We calculated the maximum gap near the Fermi level and maximum atomic spin moment of 7 point defects in crystals that contain aluminium with HSE06+D3(BJ)-ATM. The runs were done in the unnamed plane-wave code. The table shows the results. Before these calculations, the structures were relaxed with PBEsol.

| crystal | crystal structure | defect | max. gap near the Fermi level (eV) | max. spin moment of an atom (μB) |
|---|---|---|---|---|
| AlN | wurtzite | C-doped, +2.4% biaxial strain in the (0001) plane, cell of 48 atoms | 3.2 | 0.4 |
| AlGaCu2O4 | C2/m | Cd-doped, +2.4% biaxial strain in the (10-10) plane, cell of 32 atoms | 1.7 | 0.2 |
| AlGa3O6 | Cm | Ga vacancy (site 1 of 3), cell of 29 atoms | 3.0 | 0.7 |
| LaYAl2O6 | R32 | Cd-doped, cell of 40 atoms | 5.8 | 0.1 |
| Ba2TaAlO6 | Fm-3m | Ta vacancy, cell of 39 atoms | 4.5 | 0.5 |
| AlGaO3 | Cm | Ti-doped, cell of 30 atoms | 3.1 | 0.6 |
| ScAl2GaN4 | Pm | N vacancy (next to 1 Al, 1 Ga and 2 Sc), +3% biaxial strain in the (010) plane, cell of 31 atoms | 1.4 | 0.1 |

The maximum atomic spin moment and the maximum gap near the Fermi level show no clear relation in this table. The maximum gap near the Fermi level is largest for Cd-doped LaYAl2O6 (5.8 eV) and smallest for the N vacancy in ScAl2GaN4 (1.4 eV).